# Calculated electron–phonon coupling constant and electron mean free path at 300 K of crystals that contain copper

Listed below are the electron–phonon coupling constant and electron mean free path at 300 K of 13 crystals that contain copper. None of the values is taken from experiment: each was calculated with r2SCAN, with the unnamed plane-wave code used for the runs.

```
crystal             electron–phonon coupling λ  electron mean free path at 300 K (nm)
TiCu4Ag (F-43m)                          0.699                                    2.2
Y3Zn2Cu (P4/mmm)                         0.573                                    2.9
CuO (P4_2/mmc)                           0.464                                    3.5
Al5Cu (I4/mcm)                           0.451                                   10.3
Al5Cu (C2/m)                             0.443                                   13.9
TiCu4Ru (F-43m)                          0.435                                    2.4
MgScCu2 (Heusler)                        0.382                                    7.0
CuPt3 (Cu3Au type)                       0.342                                   10.5
Cu3Rh (Cmmm)                             0.291                                   10.1
YCu5 (P6/mmm)                            0.252                                   11.1
CuAu3 (Cu3Au type)                       0.231                                   23.4
Sr2NiCuSb2 (P-6m2)                       0.204                                   10.3
GaCu7 (Fm-3m)                            0.189                                   24.1
```

The electron mean free path at 300 K and the electron–phonon coupling constant are seen to move in opposite directions in most cases, so that crystals with a longer electron mean free path at 300 K tend to show a smaller electron–phonon coupling constant. If Al5Cu (C2/m) is compared with Cu3Rh, the tendency is seen to be reversed. The electron mean free path at 300 K of Al5Cu (C2/m) (13.9 nm) is longer than that of Cu3Rh (10.1 nm), whereas its electron–phonon coupling constant (0.443) is larger than that of Cu3Rh (0.291).

The same is observed for Al5Cu (I4/mcm) relative to MgScCu2: with 10.3 nm against 7.0 nm, the electron mean free path at 300 K of Al5Cu (I4/mcm) is longer, and yet its electron–phonon coupling constant is larger, at 0.451 compared with 0.382. At one end of the range lies TiCu4Ag, whose electron–phonon coupling constant of 0.699 is the largest in the table. At the other end lies GaCu7, with 0.189.